## Crystals that contain aluminium: minimum direct gaps

This exercise uses 11 crystals that contain aluminium. Their minimum direct gaps come from calculations with optB86b-vdW in VASP 6.6.1. The atomic positions and cells had already been relaxed with PBEsol. Unlike the other values, the mean atomic mass follows directly from the formula.

| crystal | structure | minimum direct gap (eV) | mean atomic mass (u) |
|---|---|---|---|
| AlP | wurtzite | 2.439 | 29 |
| AlGa2N3 | P3m1 | 2.351 | 35 |
| AlSb | zinc blende | 1.541 | 74 |
| Sc3AlN4 | R-3m | 1.488 | 27 |
| Sr2NbAlO6 | P4/mmm | 1.095 | 39 |
| Al2BP3 | I-4m2 | 1.016 | 26 |
| Ga3AlAs4 | Amm2 | 0.570 | 67 |
| AlInAs2 | R3m | 0.543 | 73 |
| Al8C4S3O | R3m | 0.402 | 24 |
| Al2Ga3Sb3As2 | Imm2 | 0.282 | 78 |
| ScAlN2 | P4/nmm | 0.219 | 25 |

The mean atomic mass and the minimum direct gap show no clear relation in this table. The mean atomic mass of AlSb is 74 u, close to the 73 u of AlInAs2. The minimum direct gap, however, is 1.541 eV for AlSb and 0.543 eV for AlInAs2.